The following table collects the calculated density of states near the Fermi level and Fermi velocity of 8 crystals that contain titanium. The calculations were carried out in SIESTA 5.4.2 at the AM05 level. Before these calculations, the structures were relaxed with PBEsol.

| crystal | structure | DOS within 0.2 eV of the Fermi level (states/eV per atom) | mean Fermi velocity (×10⁵ m/s) |
|---|---|---|---|
| TiTaW2 | P2/m | 1.14 | 3.90 |
| Ti2CoCu | P4/mmm | 1.14 | 2.78 |
| ZrTiNi2 | Pm | 0.74 | 2.34 |
| TiRu2W | P4/mmm | 0.71 | 4.52 |
| Ti2Pd | I4/mmm | 0.62 | 4.20 |
| TiTaSi2 | Pmm2 | 0.55 | 4.99 |
| TiN | rock salt | 0.40 | 7.47 |
| TiTaC2 | P4/mmm | 0.29 | 7.09 |

A higher Fermi velocity goes, as a rule, with a lower density of states near the Fermi level. The tendency does not hold for TiTaW2 and ZrTiNi2. With a Fermi velocity of 3.90 ×10⁵ m/s, TiTaW2 exceeds ZrTiNi2 (2.34 ×10⁵ m/s), but the density of states near the Fermi level of TiTaW2, 1.14 states/eV per atom, is higher than that of ZrTiNi2, 0.74 states/eV per atom.